This memo covers 6 selenium-doped crystals that contain sulfur. For each one the table gives the change in volume per atom, gap between filled and empty levels and distance to the site's neighbours, calculated with LDA in VASP 6.6.1.

```
crystal    crystal structure                      defect  change in volume (%)  gap between filled and empty levels (eV)  mean distance to neighbours (Å)
MgS                rock salt  Se-doped, cell of 32 atoms                   1.1                                      2.57                             2.63
ZrSnS4                  Imma  Se-doped, cell of 24 atoms                   0.6                                      0.20                             2.71
FeS2                    Pnnm  Se-doped, cell of 24 atoms                   1.4                                      0.78                             2.28
HfPtSn2S8               P3m1  Se-doped, cell of 36 atoms                   0.6                                      0.48                             2.66
MgSnTeS                  R3m  Se-doped, cell of 52 atoms                   0.5                                      0.09                             2.73
IrSbS                 Pmn2_1  Se-doped, cell of 24 atoms                   1.0                                      0.41                             2.53
```

Se-doped MgS has the largest gap between filled and empty levels in the table, at 2.57 eV, and Se-doped MgSnTeS the smallest gap between filled and empty levels, at 0.09 eV. In general, a larger gap between filled and empty levels goes with a larger change in volume per atom in this set, with some exceptions. One exception is Se-doped MgS: its gap between filled and empty levels is larger than that of Se-doped FeS2 (2.57 eV against 0.78 eV), yet its change in volume per atom is smaller (1.1 % against 1.4 %). Taking only the 3 crystals that contain tin, I get a mean gap between filled and empty levels of 0.26 eV, compared with 1.25 eV for all other entries.